For each of 10 crystals that contain aluminium, the density of states near the Fermi level, volume per atom and formation energy were calculated with LDA using VASP 6.6.1 and are given in the table below.

```
crystal    structure  DOS within 0.2 eV of the Fermi level (states/eV per atom)  volume per atom (Å³)  formation energy (eV/atom)
La3Al     Cu3Au type                                                        1.2                  28.2                     -0.2034
Mg5Al3            C2                                                        0.4                  19.4                      0.0226
Cr2AlBi         P2_1                                                        1.1                  15.4                      0.5158
TiAlMo2      Heusler                                                        1.4                  14.8                     -0.0056
NbAlWC         P-6m2                                                        0.4                  13.5                     -0.3001
AlCu            C2/m                                                        0.2                  13.3                     -0.2482
Al3Ru2        I4/mmm                                                        0.3                  13.2                     -0.6800
AlGa3PN3        P3m1                                                        0.1                  12.7                     -0.7220
AlNi            R-3m                                                        0.4                  11.9                     -0.4402
AlNi3     Cu3Au type                                                        1.0                  10.6                     -0.4727
```

The extremes of volume per atom are 28.2 Å³ for La3Al and 10.6 Å³ for AlNi3. Sorting by formation energy shows a tendency: a higher formation energy is usually paired with a larger volume per atom. Compare Cr2AlBi and La3Al. The formation energy is 0.5158 eV/atom for Cr2AlBi and -0.2034 eV/atom for La3Al, and the volume per atom is 15.4 Å³ for Cr2AlBi and 28.2 Å³ for La3Al. The crystal with the higher formation energy thus has the smaller volume per atom, against the tendency. The comparison of AlNi with Al3Ru2 gives another exception. The values of formation energy are -0.4402 eV/atom for AlNi and -0.6800 eV/atom for Al3Ru2, and those of volume per atom are 11.9 Å³ and 13.2 Å³. The formation energy of AlNi is thus higher, while its volume per atom is smaller.